Listed below are the Fermi velocity and formation energy of 6 crystals of space group R-3m. All values are calculated, with PBE as the method and VASP as the program.

```
crystal  mean Fermi velocity (×10⁵ m/s)  formation energy (eV/atom)
Sn2PN                               8.5                       0.390
ScNbC2                              5.6                      −0.680
HfTaSi2                             5.3                      −0.318
ZnCdTe2                             5.3                      −0.214
ZnHgS2                              4.1                      −0.183
SrSm                                0.9                       0.080
```

The data do not show any evident connection between the Fermi velocity and the formation energy. The highest formation energy in the table belongs to Sn2PN (0.390 eV/atom), the lowest to ScNbC2 (−0.680 eV/atom).